Calculated density and lattice parameter a: crystals of space group Pmm2 that contain phosphorus

The table lists density and lattice parameter a for 6 crystals of space group Pmm2 that contain phosphorus. All values were calculated with vdW-DF-cx in SIESTA 5.4.2.

| crystal | density (g/cm³) | a (Å) |
|---|---|---|
| CdHgPBr | 6.0 | 4.44 |
| In4As3P | 5.2 | 4.32 |
| BaPbPI | 4.5 | 4.31 |
| SrPbPI | 4.3 | 4.27 |
| GaInSbP | 5.1 | 4.24 |
| CaPbPI | 4.2 | 4.21 |

The lattice parameter a and the density tend to rise together in this table. Compare BaPbPI with GaInSbP. The lattice parameter a of BaPbPI is larger: 4.31 Å against 4.24 Å. The density of BaPbPI is lower: 4.5 g/cm³ against 5.1 g/cm³. The lattice parameter a ranges from 4.21 Å for CaPbPI to 4.44 Å for CdHgPBr.